The Young's modulus, bulk modulus and transverse speed of sound of 16 crystals that contain lead were obtained from PBEsol calculations performed with CP2K 2026.2 and are collected in the table.

| crystal | Young's modulus (GPa) | bulk modulus (GPa) | transverse speed of sound (km/s) |
|---|---|---|---|
| TaPbNO2 (P4/mmm) | 296.9 | 211.84 | 3.28 |
| CaPbB4C4 (I422) | 189.2 | 131.07 | 3.94 |
| Zn2PbN2 (P-3m1) | 133.6 | 122.12 | 2.41 |
| SnPbSeS (R3m) | 80.7 | 55.12 | 2.18 |
| PbS (rock salt) | 80.1 | 56.47 | 2.07 |
| GePbTeSe (P4/mmm) | 79.1 | 49.99 | 2.14 |
| Pb2SeS (P4/mmm) | 76.2 | 53.50 | 1.98 |
| Pb4Se3S (Pm-3m) | 74.6 | 52.25 | 1.94 |
| SnPb4Se5 (I4/mmm) | 74.1 | 51.31 | 1.95 |
| Pb4TeSeS2 (Pmmm) | 71.9 | 50.99 | 1.92 |
| CdPb3Se4 (Pm-3m) | 71.3 | 53.83 | 1.89 |
| Pb4Te3Se (Pmmm) | 69.0 | 45.23 | 1.86 |
| SnPb3Te4 (Cmmm) | 67.4 | 42.91 | 1.90 |
| CdPbTeSe (R3m) | 58.3 | 53.54 | 1.70 |
| Ca3La3Pb2 (R-3m) | 53.8 | 33.07 | 1.91 |
| LiCuHgPbTe4 (I-4) | 32.8 | 34.67 | 1.39 |

Of all entries, CaPbB4C4 has the highest transverse speed of sound and LiCuHgPbTe4 the lowest, with 3.94 km/s and 1.39 km/s respectively. A tendency is observed for the transverse speed of sound to be higher where the Young's modulus is higher. Not every pair fits. For Pb4Te3Se the Young's modulus is 69.0 GPa and the transverse speed of sound is 1.86 km/s. For Ca3La3Pb2 they are 53.8 GPa and 1.91 km/s. The transverse speed of sound of Pb4Te3Se is lower, although its Young's modulus is higher.